**Table of calculated mean nearest-neighbour distance, band gap and formation energy: crystals that contain strontium**

The table lists the mean nearest-neighbour distance, band gap and formation energy of 11 crystals that contain strontium, calculated with PBE in the unnamed plane-wave code. The mean atomic mass column derives from the formula of each crystal, not from the calculations.

| crystal | mean nearest-neighbour distance (Å) | mean atomic mass (u) | band gap (eV) | formation energy (eV/atom) |
|---|---|---|---|---|
| SrZrO3 (Imma) | 2.1907 | 45.4 | 3.58 | -3.28 |
| Ba2SrZr3O9 (Cmmm) | 2.2715 | 52.0 | 3.22 | -3.27 |
| Sr2ZrTiO6 (I4/m) | 2.1218 | 41.0 | 2.64 | -3.20 |
| Ba2SrZr2SnO9 (Cmmm) | 2.2526 | 53.8 | 3.69 | -2.91 |
| SrCaHfSnO6 (Pmmm) | 2.2183 | 52.1 | 3.33 | -2.68 |
| Sr2CaCl6 (I4/mmm) | 2.8139 | 47.6 | 4.13 | -2.30 |
| SrGeO3 (R32) | 2.0535 | 41.6 | 1.36 | -1.94 |
| KSrLaTeO6 (F-43m) | 2.1831 | 48.9 | 2.28 | -1.92 |
| SrPd2Ge2 (I4/mmm) | 2.7178 | 89.1 | 0.00 | -0.71 |
| BaSr3Si8 (R32) | 2.6976 | 52.1 | 0.00 | -0.37 |
| NaSrIn2 (Heusler) | 3.4132 | 85.1 | 0.00 | -0.25 |

Ranking the crystals by band gap and by formation energy gives broadly opposite orders, with a larger band gap usually meaning a lower formation energy. Sr2CaCl6 departs from this tendency: its band gap is larger than that of Ba2SrZr3O9 (4.13 eV against 3.22 eV), yet its formation energy is higher (-2.30 eV/atom against -3.27 eV/atom). For the 7 crystals that contain oxygen, the mean band gap comes to 2.87 eV. The remaining crystals average 1.03 eV.

The band gaps from PBE tend to be smaller than the measured gaps.